Computed band gap and effective electron mass of crystals of space group Pmmm that contain oxygen

Using GPAW 26.7.0 and PBEsol, we determined the band gap and effective electron mass of 12 crystals of space group Pmmm that contain oxygen. The table summarizes these results.

| crystal | band gap (eV) | electron mass (mₑ) |
|---|---|---|
| Ba3Sr2CdO6 | 0.85 | 0.40 |
| Zr2HfGeO8 | 1.39 | 0.36 |
| Ba5CdO6 | 1.40 | 0.43 |
| HfSiSn2O8 | 1.62 | 0.28 |
| HfSi2SnO8 | 1.94 | 0.46 |
| ZrHfTi6O16 | 1.99 | 0.98 |
| Sr5CdO6 | 2.19 | 0.40 |
| SrHfTiPbO6 | 2.24 | 0.71 |
| BaSrZrTiO6 | 2.29 | 0.58 |
| BaSrTiSnO6 | 2.71 | 0.40 |
| Si3SnO8 | 3.06 | 0.35 |
| BaCaZrHfO6 | 3.35 | 0.48 |

- The values gave no indication of a clear link between the effective electron mass and the band gap.
- Grouping the crystals showed a mean effective electron mass of 0.67 mₑ for the 4 that contain titanium, against 0.40 mₑ for all others.
- The calculations placed ZrHfTi6O16 at the top of the range in effective electron mass, with 0.98 mₑ, and HfSiSn2O8 at the bottom, with 0.28 mₑ.